We ran LDA calculations in VASP 6.6.1 on 10 crystals that contain phosphorus, and the table shows the resulting longitudinal speed of sound and effective electron mass.

| crystal | structure | longitudinal speed of sound (km/s) | electron mass (mₑ) |
|---|---|---|---|
| HfRhP | half-Heusler | 5.171 | 0.734 |
| MgP2O6 | C2/m | 6.410 | 0.479 |
| GaB2PN2 | I-4m2 | 10.106 | 0.402 |
| Al2AsP | R3m | 6.717 | 0.311 |
| BP | zinc blende | 11.431 | 0.310 |
| Al4AsP3 | Amm2 | 7.277 | 0.296 |
| B2PN | P-4m2 | 12.830 | 0.232 |
| Ga3InSbP3 | R3m | 5.106 | 0.106 |
| AlGa4As3P2 | R3m | 5.586 | 0.082 |
| Ga3As2P | P3m1 | 5.330 | 0.060 |

We could not find any clear connection between the longitudinal speed of sound and the effective electron mass in these crystals. The highest longitudinal speed of sound in the table belongs to B2PN (12.830 km/s), and the lowest to Ga3InSbP3 (5.106 km/s).